The table lists formation energy and mean nearest-neighbour distance for 16 crystals of 5 elements, calculated at the MACE-MPA-0 level with MACE. Mean atomic masses derive from the chemical formulas, not from the calculations.

```json
[
  {"crystal": "LaLuYScO6", "structure": "R3", "formation energy (eV/atom)": -3.632, "mean atomic mass (u)": 54, "mean nearest-neighbour distance (Å)": 2.186},
  {"crystal": "LiGaInCuO4", "structure": "P3m1", "formation energy (eV/atom)": -1.564, "mean atomic mass (u)": 40, "mean nearest-neighbour distance (Å)": 1.900},
  {"crystal": "BaSrHfTaO6", "structure": "F-43m", "formation energy (eV/atom)": -3.248, "mean atomic mass (u)": 68, "mean nearest-neighbour distance (Å)": 2.224},
  {"crystal": "BaZrAl4Si2Ge2", "structure": "P2/m", "formation energy (eV/atom)": -0.210, "mean atomic mass (u)": 54, "mean nearest-neighbour distance (Å)": 2.590},
  {"crystal": "Li3AlGaInO6", "structure": "Cm", "formation energy (eV/atom)": -2.232, "mean atomic mass (u)": 27, "mean nearest-neighbour distance (Å)": 2.012},
  {"crystal": "LiTaNbHO6", "structure": "R3", "formation energy (eV/atom)": -2.359, "mean atomic mass (u)": 38, "mean nearest-neighbour distance (Å)": 1.769},
  {"crystal": "MgZnCd2Te3Se", "structure": "P1", "formation energy (eV/atom)": -0.636, "mean atomic mass (u)": 97, "mean nearest-neighbour distance (Å)": 2.644},
  {"crystal": "Hf2Si2GeSnN8", "structure": "Pm", "formation energy (eV/atom)": -0.795, "mean atomic mass (u)": 51, "mean nearest-neighbour distance (Å)": 1.853},
  {"crystal": "Zr2HfTiSi4O16", "structure": "C2", "formation energy (eV/atom)": -3.128, "mean atomic mass (u)": 32, "mean nearest-neighbour distance (Å)": 1.740},
  {"crystal": "Ba4ZnCd3Se4O4", "structure": "Pm", "formation energy (eV/atom)": -1.613, "mean atomic mass (u)": 83, "mean nearest-neighbour distance (Å)": 2.397},
  {"crystal": "HfSi2GeSn2N8", "structure": "Cm", "formation energy (eV/atom)": -0.406, "mean atomic mass (u)": 47, "mean nearest-neighbour distance (Å)": 1.915},
  {"crystal": "Ba4HfTi2SnO12", "structure": "Amm2", "formation energy (eV/atom)": -3.079, "mean atomic mass (u)": 57, "mean nearest-neighbour distance (Å)": 2.154},
  {"crystal": "BaSrTaInO6", "structure": "I4/mmm", "formation energy (eV/atom)": -2.757, "mean atomic mass (u)": 62, "mean nearest-neighbour distance (Å)": 2.187},
  {"crystal": "AlGa2Sb3As4P2", "structure": "Cm", "formation energy (eV/atom)": -0.092, "mean atomic mass (u)": 74, "mean nearest-neighbour distance (Å)": 2.511},
  {"crystal": "Mg2Zn2TeSe2S", "structure": "P-42_1m", "formation energy (eV/atom)": -0.922, "mean atomic mass (u)": 62, "mean nearest-neighbour distance (Å)": 2.490},
  {"crystal": "ZrHf2Si2SnO12", "structure": "C2", "formation energy (eV/atom)": -2.888, "mean atomic mass (u)": 45, "mean nearest-neighbour distance (Å)": 1.772}
]
```

MgZnCd2Te3Se has the largest mean nearest-neighbour distance (2.644 Å), Zr2HfTiSi4O16 the smallest (1.740 Å). Where the mean nearest-neighbour distance is larger, the mean atomic mass is usually higher too. The trend does not hold for BaZrAl4Si2Ge2 and BaSrHfTaO6: with a larger mean nearest-neighbour distance (2.590 Å against 2.224 Å), BaZrAl4Si2Ge2 has a lower mean atomic mass (54 u against 68 u).